## Crystals of three elements: mean nearest-neighbour distance, formation energy and density

For 14 crystals of three elements, mean nearest-neighbour distance, formation energy and density were calculated with SIESTA at the AM05 level, and the results are collected below. The column of mean atomic masses follows from each formula and needs no calculation.

```
crystal   structure  mean nearest-neighbour distance (Å)  formation energy (eV/atom)  mean atomic mass (u)  density (g/cm³)
La4Bi3Sb      Pm-3m                                3.270                      -1.081                 163.0            7.744
Ca2SbBr       P-6m2                                3.035                      -1.319                  70.5            3.136
HgCdTe2      Pmc2_1                                2.830                      -0.268                 142.1            6.719
Cd3PbSe4       Amm2                                2.694                      -0.476                 107.5            5.692
NbPbS2     P6_3/mmc                                2.579                      -0.969                  91.1            7.030
PdPtSe4        P2/m                                2.528                      -0.278                 102.9            8.324
Sc3InN        Pm-3m                                2.400                      -1.280                  52.7            5.029
Ga2CdS4         I-4                                2.341                      -0.690                  54.3            3.978
Li2ClF       P4/mmm                                2.327                      -2.286                  17.1            2.153
Zr4C3N        Pm-3m                                2.321                      -1.265                  51.9            6.886
TiMoN2         P3m1                                2.132                      -1.284                  43.0            7.393
AlGa3O6          R3                                1.916                      -2.147                  33.2            5.779
MgSiN2       Pna2_1                                1.834                      -1.343                  20.1            3.089
GeNi2O4       I-42m                                1.833                      -0.834                  36.3            4.778
```

For mean nearest-neighbour distance, the range runs from 1.833 Å for GeNi2O4 up to 3.270 Å for La4Bi3Sb. As a rule, a larger mean nearest-neighbour distance goes along with a higher mean atomic mass in this table. Against this trend, Li2ClF has a larger mean nearest-neighbour distance than GeNi2O4 (2.327 Å and 1.833 Å), but its mean atomic mass of 17.1 u is lower than the 36.3 u of GeNi2O4.